Below you'll find density and band gap of 12 crystals that contain oxygen, as calculated with PBE in GPAW 26.7.0.

| crystal | structure | density (g/cm³) | band gap (eV) |
|---|---|---|---|
| CsReO4 | I4_1/amd | 4.591 | 4.36 |
| ZrSiO4 | P321 | 2.430 | 4.67 |
| W4BO | I-4m2 | 16.604 | 0.00 |
| Sr2TlCuO5 | P4/mmm | 6.807 | 0.00 |
| BaCaTi2O6 | Pmm2 | 4.696 | 2.08 |
| ZnGe3O4 | Cmmm | 5.718 | 0.00 |
| SnO2 | fluorite | 7.420 | 0.00 |
| MgSi2SnO7 | C2 | 4.027 | 3.39 |
| ScPb2BiO6 | P4/mmm | 8.674 | 0.00 |
| SiGe2PbO8 | C2 | 4.322 | 1.71 |
| HfTi2VO8 | Pm | 3.538 | 0.21 |
| TiO | rock salt | 5.381 | 0.00 |

In general, a larger band gap goes with a lower density in this table. Not every crystal follows the trend. For CsReO4 the band gap is 4.36 eV, larger than the 0.21 eV of HfTi2VO8, and still its density (4.591 g/cm³) is higher than that of HfTi2VO8 (3.538 g/cm³). Splitting the table, the 3 crystals that contain silicon average 3.593 g/cm³ in density, and the others 7.048 g/cm³.